### On the volume per atom, formation energy and degree of spin polarisation near the Fermi level of crystals that contain tungsten

The table below lists the volume per atom, formation energy and degree of spin polarisation near the Fermi level of 9 crystals that contain tungsten, as calculated with PBEsol in GPAW. The mean atomic mass did not come from the calculations. It was obtained directly from the formula of each crystal.

\begin{tabular}{lrrrrr}
\hline
crystal & structure & volume per atom (Å³) & formation energy (eV/atom) & degree of spin polarisation (\%) & mean atomic mass (u) \\
\hline
MnWSn & P6\_3/mmc & 16.368 & 0.6879 & 9.3 & 119.16 \\
Mn3Zn4W & P4/mmm & 13.296 & 0.2300 & 15.1 & 76.27 \\
CoNiW2Si2 & R-3m & 14.622 & 0.1222 & 14.8 & 90.25 \\
Co7W & P4/mmm & 10.923 & -0.0021 & 57.5 & 74.55 \\
Al5CoW2 & P4/mmm & 14.313 & -0.0917 & 55.5 & 70.19 \\
Co3Ir3W2 & Amm2 & 12.958 & -0.2195 & 2.2 & 140.14 \\
MnWAsP & P3m1 & 14.120 & -0.2945 & 1.1 & 86.17 \\
Mn3W3B4 & Amm2 & 9.985 & -0.4436 & 14.3 & 75.96 \\
Ti4WCN4 & P3m1 & 9.829 & -1.1405 & 20.0 & 44.33 \\
\hline
\end{tabular}

The degree of spin polarisation near the Fermi level and the mean atomic mass generally moved in opposite directions: a higher degree of spin polarisation near the Fermi level mostly went with a lower mean atomic mass. One exception was MnWSn, whose degree of spin polarisation near the Fermi level of 9.3 % was higher than the 1.1 % of MnWAsP, while its mean atomic mass, 119.16 u, was higher than that of MnWAsP, 86.17 u.